For 12 point defects in crystals that contain germanium, I calculated the maximum shift of a host atom and outward shift of the neighbours with Tersoff as implemented in LAMMPS. The results are collected in the following table.

```
crystal  crystal structure                                                                                              defect  max. shift of a host atom (Å)  mean outward shift of neighbours (Å)
SiGe7                 P3m1                                                   Si-on-Ge antisite (site 5 of 7), cell of 32 atoms                          0.034                                -0.029
SiGe3                 P3m1                                                   Si-on-Ge antisite (site 6 of 6), cell of 32 atoms                          0.034                                -0.029
Si3Ge                  R3m                                                                 Si-on-Ge antisite, cell of 28 atoms                          0.035                                -0.034
Si5Ge                I-4m2                                                                 Si-on-Ge antisite, cell of 30 atoms                          0.034                                -0.034
SiGe                P2_1/m  Si-on-Ge antisite (next to 1 Ge and 3 Si), +2% biaxial strain in the (001) plane, cell of 64 atoms                          0.039                                -0.036
SiGe4                 C2/m                                                   Si-on-Ge antisite (site 4 of 4), cell of 30 atoms                          0.033                                -0.032
SiGe2                 P3m1                                                   Ge-on-Si antisite (site 2 of 4), cell of 36 atoms                          0.037                                 0.035
Si5Ge3                Cmm2                                                Ge vacancy (next to 1 Ge and 3 Si), cell of 31 atoms                          0.202                                 0.174
SiGe5                   R3                                                          Ge vacancy (site 5 of 6), cell of 23 atoms                          0.153                                 0.139
Si7Ge                 C2/m                                                          Si vacancy (site 2 of 5), cell of 31 atoms                          0.238                                 0.197
Si2Ge                   Cm                                                          Si vacancy (site 2 of 8), cell of 23 atoms                          0.782                                 0.165
Si3Ge5                P3m1                                                          Si vacancy (site 2 of 3), cell of 31 atoms                          0.125                                 0.121
```

Crystals with a larger maximum shift of a host atom tend to have a larger outward shift of the neighbours as well, although the trend is not without exceptions. The tendency does not hold for the Si-on-Ge antisite in SiGe and the Si-on-Ge antisite in SiGe7. The maximum shift of a host atom of the Si-on-Ge antisite in SiGe is larger (0.039 Å, against 0.034 Å for the Si-on-Ge antisite in SiGe7). Its outward shift of the neighbours is smaller (-0.036 Å, against -0.029 Å). The smallest outward shift of the neighbours in this set is that of the Si-on-Ge antisite in SiGe (-0.036 Å), and the largest is that of the Si vacancy in Si7Ge (0.197 Å).